**Computed ionisation energy and band gap for films that contain selenium**

For 12 films that contain selenium, we calculated the ionisation energy and band gap with LAK, using VASP. The results are collected in the table below. Before the calculations reported here, each structure was relaxed with PBE.

| crystal | crystal structure | film | ionisation energy (eV) | band gap (eV) |
|---|---|---|---|---|
| Mg4CdSe5(11-20) | R3m | 4.3 Å | 6.59 | 3.29 |
| Cd3Se2S(110) | Cmc2_1 | 4.2 Å | 6.30 | 2.60 |
| Bi2SeO2(101) | I4/mmm | 7.5 Å | 4.92 | 2.27 |
| CdSe(110) | zinc blende | 8.8 Å | 6.10 | 1.89 |
| Pb2SeS(11-20) | R-3m | 8.6 Å | 4.87 | 1.67 |
| InAgSe2(110) | I-42d | 8.8 Å | 5.90 | 1.48 |
| Pb2TeSe(11-20) | R-3m | 9.0 Å | 4.95 | 1.37 |
| Pb3TeSe2(100) | Immm | 4.5 Å | 4.68 | 1.33 |
| Pb6SeS5(10-10) | P-3m1 | 11.1 Å | 5.05 | 1.23 |
| LaSbSe2O(100) | P4/nmm | 8.1 Å | 5.22 | 1.14 |
| Ge2Sn2Te3Se(010) | Cm | 10.8 Å | 4.70 | 0.76 |
| MgSe(110) | rock salt | 5.8 Å | 4.81 | 0.72 |

On the whole, the band gap rises with the ionisation energy. LaSbSe2O(100) and Pb2SeS(11-20) run against this pattern. LaSbSe2O(100) has the higher ionisation energy (5.22 eV vs. 4.87 eV), and still its band gap, 1.14 eV, is smaller than the 1.67 eV found for Pb2SeS(11-20).